## Summary of formation energy and lattice parameter a for crystals with the Heusler structure that contain ruthenium

Calculations with MS2 in VASP 6.6.1 gave the formation energy and lattice parameter a listed here for 7 crystals with the Heusler structure that contain ruthenium.

| crystal | formation energy (eV/atom) | a (Å) |
|---|---|---|
| LiY2Ru | -0.224 | 6.9289 |
| LiRuPb2 | 0.089 | 6.6982 |
| LiIn2Ru | -0.198 | 6.4280 |
| Ni2RuPb | 0.377 | 6.0411 |
| LiGa2Ru | -0.374 | 5.9693 |
| CdNi2Ru | 0.332 | 5.9642 |
| Ni2RuGe | 0.046 | 5.7621 |

LiY2Ru had the largest lattice parameter a, 6.9289 Å, and Ni2RuGe the smallest, 5.7621 Å. In this set, the lattice parameter a did not follow the formation energy in any recognisable pattern.